# Crystals of space group P-4m2 compared by lattice parameter a and band gap

This table holds 18 crystals of space group P-4m2. Each row gives the lattice parameter a and band gap, calculated with revPBE in GPAW.

```
crystal    a (Å)  band gap (eV)
GaAlN2    3.2041           2.46
TiGeO4    3.3250           1.88
ScGaN2    3.3820           1.79
GeSnO4    3.4208           0.62
HfGeO4    3.4792           0.86
HfSnO4    3.6164           1.76
ZrHfO4    3.6268           4.26
AlBAs2    3.7052           0.62
GaBAs2    3.7184           0.46
InBAs2    3.8050           0.00
Si11Ge    3.9056           0.62
Si3Ge     3.9367           0.45
Si3Pb     4.1238           0.00
ZnCdSe2   4.2351           0.76
Al2SbAs   4.2506           0.74
InCuTe2   4.5006           0.00
Ge6SnPb5  4.5593           0.00
AlInBi2   4.7232           0.00
```

The table shows a trend. The band gap is usually smaller in crystals whose lattice parameter a is larger. An exception is ZnCdSe2 against GaBAs2. Its lattice parameter a is larger (4.2351 Å against 3.7184 Å), yet its band gap is larger (0.76 eV against 0.46 eV). Al2SbAs and InBAs2 give one more counterexample. Here Al2SbAs has the larger lattice parameter a: 4.2506 Å versus 3.8050 Å. But the band gap of Al2SbAs is 0.74 eV, and that value is larger than the 0.00 eV of InBAs2.

With revPBE, band gaps usually come out smaller than measured values.